Calculations with r2SCAN in the unnamed code gave the electron affinity and minimum direct gap of 17 films with (110) faces. These values are collected in the table. Before these calculations, the structures had been relaxed with PBEsol.

```json
[
  {"crystal": "PtSnTe4(110)", "crystal structure": "Imma", "film": "11.4 Å", "electron affinity (eV)": 4.80, "minimum direct gap (eV)": 0.2},
  {"crystal": "ScNiSb(110)", "crystal structure": "half-Heusler", "film": "14.9 Å", "electron affinity (eV)": 3.75, "minimum direct gap (eV)": 0.3},
  {"crystal": "ReMoTe2S2(110)", "crystal structure": "Imm2", "film": "10.1 Å", "electron affinity (eV)": 4.57, "minimum direct gap (eV)": 0.4},
  {"crystal": "AlGaInAs3(110)", "crystal structure": "C222_1", "film": "16.5 Å", "electron affinity (eV)": 4.32, "minimum direct gap (eV)": 0.5},
  {"crystal": "GeSe2(110)", "crystal structure": "Pa-3", "film": "9.6 Å", "electron affinity (eV)": 4.01, "minimum direct gap (eV)": 0.9},
  {"crystal": "PbSe(110)", "crystal structure": "rock salt", "film": "13.1 Å", "electron affinity (eV)": 3.76, "minimum direct gap (eV)": 1.1},
  {"crystal": "Pb4TeSe2S(110)", "crystal structure": "P4mm", "film": "6.1 Å", "electron affinity (eV)": 3.06, "minimum direct gap (eV)": 1.4},
  {"crystal": "GaCuSe2(110)", "crystal structure": "I-42d", "film": "9.8 Å", "electron affinity (eV)": 3.95, "minimum direct gap (eV)": 1.4},
  {"crystal": "Ga2AsP(110)", "crystal structure": "I-42d", "film": "9.8 Å", "electron affinity (eV)": 4.26, "minimum direct gap (eV)": 1.5},
  {"crystal": "Ga3Sb2As(110)", "crystal structure": "Cmc2_1", "film": "8.3 Å", "electron affinity (eV)": 3.73, "minimum direct gap (eV)": 1.7},
  {"crystal": "CdTe(110)", "crystal structure": "zinc blende", "film": "13.8 Å", "electron affinity (eV)": 3.78, "minimum direct gap (eV)": 1.7},
  {"crystal": "TiO2(110)", "crystal structure": "–", "film": "10 Å, O at the surface", "electron affinity (eV)": 6.00, "minimum direct gap (eV)": 1.8},
  {"crystal": "SiGe(110)", "crystal structure": "C2/c", "film": "9.9 Å, H-capped", "electron affinity (eV)": 3.34, "minimum direct gap (eV)": 2.0},
  {"crystal": "Ge3Sn(110)", "crystal structure": "C2/m", "film": "4.0 Å, H-capped", "electron affinity (eV)": 3.09, "minimum direct gap (eV)": 2.5},
  {"crystal": "Ca3CdO4(110)", "crystal structure": "P4/mmm", "film": "4.8 Å", "electron affinity (eV)": 1.87, "minimum direct gap (eV)": 2.7},
  {"crystal": "Mg3ZnO4(110)", "crystal structure": "P4/mmm", "film": "8.5 Å", "electron affinity (eV)": 1.93, "minimum direct gap (eV)": 3.5},
  {"crystal": "Sc2Si2O7(110)", "crystal structure": "C2/m", "film": "5.1 Å", "electron affinity (eV)": 3.01, "minimum direct gap (eV)": 4.3}
]
```

- The minimum direct gap ranges from 0.2 eV for PtSnTe4(110) to 4.3 eV for Sc2Si2O7(110).
- Crystals with a larger minimum direct gap mostly have a smaller electron affinity.
- TiO2(110) and ScNiSb(110) break the tendency. With 1.8 eV, the minimum direct gap of TiO2(110) is larger than the 0.3 eV of ScNiSb(110). Its electron affinity, 6.00 eV, is larger than the 3.75 eV of ScNiSb(110).
- 4 crystals in the table contain oxygen. Their mean minimum direct gap is 3.1 eV. The others average 1.2 eV.